### Calculated elastic constant C12, band gap and mean nearest-neighbour distance of crystals that contain cadmium

This table contains 14 crystals that contain cadmium together with their elastic constant C12, band gap and mean nearest-neighbour distance, each calculated with LDA as implemented in the unnamed plane-wave code.

| crystal | structure | C12 (GPa) | band gap (eV) | mean nearest-neighbour distance (Å) |
|---|---|---|---|---|
| Zn5CdSe6 | P3m1 | 52 | 0.842 | 2.426 |
| Zn5CdO6 | P3m1 | 124 | 0.197 | 1.953 |
| Mg4ZnCdSe6 | P3m1 | 45 | 1.430 | 2.514 |
| Mg3Zn2CdSe6 | P3m1 | 46 | 1.213 | 2.482 |
| CdAg | P4/mmm | 87 | 0.000 | 2.852 |
| ScInCdO4 | R3m | 152 | 1.310 | 2.082 |
| Cd6TeSe3S2 | P3m1 | 50 | 0.000 | 2.562 |
| Sc2CdSnO6 | P-6m2 | 200 | 0.000 | 2.025 |
| Mg2ZnCdO4 | P3m1 | 104 | 0.992 | 1.967 |
| MgZn4CdSe6 | P3m1 | 49 | 1.060 | 2.445 |
| Zn5CdTe6 | P3m1 | 40 | 0.959 | 2.611 |
| Zn5CdS6 | P3m1 | 62 | 1.604 | 2.307 |
| Na2MgCd | P6_3/mmc | 24 | 0.000 | 3.013 |
| Zn2Cd2Te3Se | R3m | 37 | 0.187 | 2.603 |

The elastic constant C12 ranges from 24 GPa for Na2MgCd to 200 GPa for Sc2CdSnO6. A higher elastic constant C12 is mostly accompanied by a smaller mean nearest-neighbour distance in this table. An exception is CdAg: its elastic constant C12 is higher than that of Mg3Zn2CdSe6 (87 GPa against 46 GPa), yet its mean nearest-neighbour distance is larger (2.852 Å against 2.482 Å). Averaged over the 4 crystals that contain oxygen, the elastic constant C12 is 145 GPa, while the other crystals give a mean of 49 GPa.